This table gives calculated densities for 9 crystals that contain germanium. The method is HISS, and the program is the unnamed code. Unlike the other columns, the mean atomic mass comes from the chemical formula, not from the calculations.

```
crystal,mean atomic mass (u),density (g/cm³)
Hf3TaSiGe (Aem2),136,12.5
CdRe3Ge2 (P6/mmm),136,12.9
TiPtGe (half-Heusler),105,10.2
IrGeP (Pmn2_1),99,10.6
GeSn (zinc blende),96,5.6
CdGeAsP (I2_12_12_1),73,5.2
FeCoRuGe (R-3m),72,9.5
FeCoRuGe (P3m1),72,9.6
Zr2Ti2SiGe (P4mm),63,5.8
```

As a rule, though not without exceptions, a higher mean atomic mass goes with a higher density in this table. GeSn and FeCoRuGe (P3m1) go against the tendency. With 96 u against 72 u, the mean atomic mass of GeSn is higher, while its density, 5.6 g/cm³, is lower than that of FeCoRuGe (P3m1), 9.6 g/cm³.

Volume per atom: 28.126 Å³ for GeSn, 12.450 Å³ for FeCoRuGe (P3m1). This explains why GeSn is less dense than FeCoRuGe (P3m1) even with the heavier atoms, because density is mass per atom divided by volume per atom. CdRe3Ge2 has the highest density in the table, 12.9 g/cm³, and CdGeAsP has the lowest, at 5.2 g/cm³. With almost equal mean atomic masses (73 u and 72 u), CdGeAsP and FeCoRuGe (P3m1) still differ clearly in density, at 5.2 g/cm³ and 9.6 g/cm³. Calculations of this kind do not show whether all of these crystals can be made. Some of them exist only on paper.